Computed effective hole mass and minimum direct gap of selected crystals that contain chlorine

Using PySCF with LDA, the effective hole mass and minimum direct gap of 6 crystals that contain chlorine were calculated, and they are listed in the following table. The calculations used crystal structures that had been relaxed beforehand with rev-vdW-DF2. The mean atomic mass is taken from the formula, so it is not an output of the calculations.

| crystal | structure | mean atomic mass (u) | hole mass (mₑ) | minimum direct gap (eV) |
|---|---|---|---|---|
| BaSnCl4 | R-3m | 66.31 | 2.062 | 3.67 |
| CdPbCl4 | P2/m | 76.90 | 1.348 | 3.34 |
| CaPbCl4 | P4/nmm | 64.85 | 1.773 | 3.15 |
| CdSnCl4 | C2/m | 62.15 | 1.619 | 3.04 |
| CaSnCl4 | P4/nmm | 50.10 | 1.436 | 3.01 |
| PtBrCl | Cc | 103.48 | 1.336 | 0.81 |

Crystals with a larger minimum direct gap mostly have a larger effective hole mass as well. CdPbCl4 goes against this tendency: its minimum direct gap is larger than that of CdSnCl4 (3.34 eV against 3.04 eV), yet its effective hole mass is smaller (1.348 mₑ against 1.619 mₑ). The minimum direct gap ranges from 0.81 eV for PtBrCl to 3.67 eV for BaSnCl4.